### Films with (001) faces: mean nearest-neighbour distance and density of states near the Fermi level

The table lists mean nearest-neighbour distance and density of states near the Fermi level for 12 films with (001) faces. All values are calculated with r2SCAN in VASP 6.6.1.

\begin{tabular}{lrrrr}
\hline
crystal & crystal structure & film & mean nearest-neighbour distance (Å) & DOS within 0.2 eV of the Fermi level (states/eV per atom) \\
\hline
RhRu(001) & C2/m & 16.5 Å & 2.62 & 1.22 \\
Ni2Cu5(001) & C2/m & 14.9 Å & 2.47 & 0.59 \\
TiTa2Si3Ge3(001) & C2 & 13.3 Å & 2.59 & 0.56 \\
HfSi(001) & Pnma & 10.4 Å & 2.55 & 0.56 \\
ZrTiSi4(001) & P2/c & 8.5 Å & 2.51 & 0.50 \\
YS(001) & rock salt & 10.9 Å & 2.74 & 0.49 \\
ZrTi4N5(001) & Immm & 15.2 Å & 2.08 & 0.46 \\
Nb3CN2(001) & Immm & 14.1 Å & 2.14 & 0.42 \\
NiSi(001) & Pnma & 11.0 Å & 2.26 & 0.35 \\
ZrN(001) & rock salt & 15.9 Å & 2.26 & 0.34 \\
MgZn2(001) & C2/c & 12.1 Å & 2.73 & 0.25 \\
LaBi(001) & rock salt & 9.8 Å & 3.28 & 0.06 \\
\hline
\end{tabular}

Density of states near the Fermi level ranges from 0.06 states/eV per atom for LaBi(001) to 1.22 states/eV per atom for RhRu(001). In this table, mean nearest-neighbour distance does not follow density of states near the Fermi level in any clear way.